# The densities of states near the Fermi level of crystals of space group P-6m2

For 7 crystals of space group P-6m2 we have calculated the densities of states near the Fermi level with rev-vdW-DF2, using Quantum ESPRESSO 7.5, and the results are collected in the following table. The mean atomic mass in the table is not a result of the calculations. It follows directly from the formula.

```
crystal    mean atomic mass (u)  DOS within 0.2 eV of the Fermi level (states/eV per atom)
NbMoTe4                  116.54                                                      0.568
NbReTe4                  131.59                                                      0.820
HfZnGa2O6                 47.93                                                      0.109
NbWTe4                   131.19                                                      0.573
BeHg2SiC2                 77.05                                                      0.356
NiBN2                     24.38                                                      0.427
TaWP2I2                  113.42                                                      0.836
```

Of all the crystals in the table, TaWP2I2 has the highest density of states near the Fermi level, 0.836 states/eV per atom, and HfZnGa2O6 the lowest, 0.109 states/eV per atom. On the whole, the mean atomic mass is higher where the density of states near the Fermi level is higher. This is a tendency, not a strict law. Compare TaWP2I2 with NbWTe4. The density of states near the Fermi level is 0.836 states/eV per atom for TaWP2I2 and 0.573 states/eV per atom for NbWTe4, so that of TaWP2I2 is higher. Even so, the mean atomic mass of TaWP2I2, 113.42 u, is lower than that of NbWTe4, 131.19 u.